Below are 9 crystals that contain silicon. Their elastic constant C44 and bulk modulus come from calculations with MACE-MPA-0, run in MACE.

| crystal | C44 (GPa) | bulk modulus (GPa) |
|---|---|---|
| SnSiO4 (P-42_1m) | 129.29 | 209.8 |
| Si3N4 (P31c) | 124.28 | 222.8 |
| Ta3Nb3Si2 (R32) | 121.43 | 224.6 |
| MoSi4C5 (P3m1) | 99.57 | 194.6 |
| TaSiN2 (P3m1) | 89.02 | 219.0 |
| NbWSiC (R3m) | 56.14 | 169.5 |
| Si3C (P3m1) | 50.81 | 82.6 |
| Pt3RuSi3Ge (R3) | 17.03 | 170.1 |
| SnSiO4 (R-3m) | 5.46 | 90.9 |

For the bulk modulus, the two ends of the range are Ta3Nb3Si2 and Si3C. Ta3Nb3Si2 sits at the top with 224.6 GPa, and Si3C sits at the bottom with 82.6 GPa. Sorting the rows by bulk modulus reveals a pattern. Crystals whose bulk modulus is higher tend to have an elastic constant C44 that is higher, though not in every case. Ta3Nb3Si2 and SnSiO4 (P-42_1m) go against this tendency. Ta3Nb3Si2 has the higher bulk modulus of the two (224.6 GPa and 209.8 GPa), but its elastic constant C44 of 121.43 GPa is lower than that of SnSiO4 (P-42_1m), which is 129.29 GPa.